### Computed band gaps of selected crystals that contain zinc

Listed here are the band gaps of 7 crystals that contain zinc, as obtained from AM05 calculations run in SIESTA 5.4.2. We took the crystal structures from an earlier relaxation with r2SCAN. The mean atomic mass column needs no calculation, since it follows from the formula alone.

```
crystal	structure	band gap (eV)	mean atomic mass (u)
MgZnO2	I-42d	2.129	30
ZnHg5Te3Se3	Cm	0.000	141
ZnCdW2Se8	P2	0.000	98
ZnCu2GeS4	Ama2	0.000	49
ZnSiCl6	P3	1.793	38
ZnSiAsP	Cc	1.165	50
MgZnSnO4	Imma	1.560	39
```

Crystals with a larger band gap mostly have a lower mean atomic mass. One exception is ZnSiAsP. Its band gap is larger than that of ZnCu2GeS4 (1.165 eV against 0.000 eV), and still its mean atomic mass, at 50 u, is higher than that of ZnCu2GeS4, at 49 u.

As a rule, AM05 yields band gaps below the measured values.